Table of band gaps for crystals that contain nitrogen

8 crystals that contain nitrogen were calculated with optB88-vdW in CP2K. The table gives their band gaps. Before the calculations, each structure was relaxed using PBEsol. Mean atomic mass comes from the formula, not from the calculations.

| crystal | structure | band gap (eV) | mean atomic mass (u) |
|---|---|---|---|
| YZr3HfAlN2 | P3m1 | 0.00 | 74.51 |
| HfTaNbN3 | Imm2 | 0.00 | 82.39 |
| Zr3Hf3C4N2 | P321 | 0.00 | 73.77 |
| TiNb2CN2 | Imm2 | 0.00 | 45.62 |
| Y4InN5 | Immm | 0.78 | 54.05 |
| Sc3In5N8 | Cmm2 | 0.97 | 51.31 |
| Li3N | P6/mmm | 1.24 | 8.71 |
| GaAl3N4 | P-4m2 | 3.44 | 25.84 |

Mean band gap: 0.00 eV for the 3 entries that contain hafnium, 1.29 eV for the rest. The mean atomic mass and the band gap tend to move in opposite directions across the table. Compare Y4InN5 with TiNb2CN2: mean atomic mass 54.05 u and 45.62 u, band gap 0.78 eV and 0.00 eV. Here the higher mean atomic mass comes with the larger band gap.